The values in this table come from PBE calculations in VASP 6.6.1 and cover the density and volume per atom of 14 crystals that contain boron. Unlike the other columns, the mean atomic mass requires no calculation beyond the formula.

```
crystal  structure  density (g/cm³)  volume per atom (Å³)  mean atomic mass (u)
Ga5B        P6/mmm             5.13                  19.4                    60
LuW3B         P4mm            14.99                  16.3                   147
AuB6         Im-3m             4.76                  13.0                    37
HfB10       P4/mmm             4.53                   9.6                    26
BAs         I4/mmm             3.91                  18.2                    43
Na2B           R3m             1.30                  24.1                    19
Yb3BP3       Pm-3m             6.36                  23.2                    89
B6I          P-3m1             2.44                  18.6                    27
HfSi2B2      Pn-3m             4.90                  17.4                    51
Pr2B         P-62m             6.09                  26.6                    98
ScPt3B       Pm-3m            13.82                  15.4                   128
W3B5         Im-3m            12.38                  10.2                    76
HfB2        I4/mmm             9.06                  12.2                    67
B2C         I4/mmm             2.85                   6.5                    11
```

B2C marks the lower end of the volume per atom values with 6.5 Å³, and Pr2B the upper end with 26.6 Å³. In this table, the volume per atom and the mean atomic mass show no clear relation.